Volume per atom and density of states near the Fermi level of crystals of three elements

We calculated the volume per atom and density of states near the Fermi level of 6 crystals of three elements with LDA, using CP2K, and the results are collected in the table.

| crystal | volume per atom (Å³) | DOS within 0.2 eV of the Fermi level (states/eV per atom) |
|---|---|---|
| FeBN2 (P-3m1) | 9.505 | 0.319 |
| LaAgSb2 (P4/nmm) | 25.268 | 0.278 |
| Zn4Se3S (P4/mmm) | 17.316 | 0.313 |
| Si3Ge4Sn3 (Cm) | 23.939 | 0.047 |
| KCoF3 (cubic perovskite) | 12.396 | 0.843 |
| SiSn3C6 (R3m) | 12.848 | 0.162 |

No crystal in the table exceeds KCoF3 in density of states near the Fermi level, which reaches 0.843 states/eV per atom there, and none falls below Si3Ge4Sn3, at 0.047 states/eV per atom. There is an inverse tendency here: a larger volume per atom usually comes with a lower density of states near the Fermi level. LaAgSb2 does not fit this tendency: its volume per atom is larger than that of Si3Ge4Sn3 (25.268 Å³ against 23.939 Å³), yet its density of states near the Fermi level is higher (0.278 states/eV per atom against 0.047 states/eV per atom).